# Computed values for crystals of space group R3 that contain oxygen: density, lattice parameter c, effective electron mass and formation energy

This table gives calculated values of the density, lattice parameter c, effective electron mass and formation energy for 7 crystals of space group R3 that contain oxygen. The calculations were carried out with vdW-DF-C09 in SIESTA 5.4.2. A calculation of this kind does not reveal whether a crystal can be made. Some of the crystals considered here exist only on paper.

```
crystal    density (g/cm³)   c (Å)  electron mass (mₑ)  formation energy (eV/atom)
Na2TaNbO6            5.804  13.630               0.625                       −2.90
LaYScAlO6            5.630  13.263               1.742                       −3.74
Na2NbBiO6            5.767  13.982               0.736                       −2.03
ScAlIn2O6            5.744  13.983               0.290                       −2.61
Li2TaSbO6            6.461  13.717               0.704                       −2.33
ScAlBi2O6            7.362  14.364               1.179                       −2.31
LaLuAl2O6            7.305  12.938               2.181                       −3.58
```

The values of lattice parameter c span the interval between LaLuAl2O6, at 12.938 Å, and ScAlBi2O6, at 14.364 Å. In general, the lattice parameter c is larger where the formation energy is higher, with some exceptions. Not every pair follows this rule. With −2.03 eV/atom against −2.61 eV/atom, Na2NbBiO6 has a higher formation energy than ScAlIn2O6, but its lattice parameter c is smaller: 13.982 Å compared with 13.983 Å.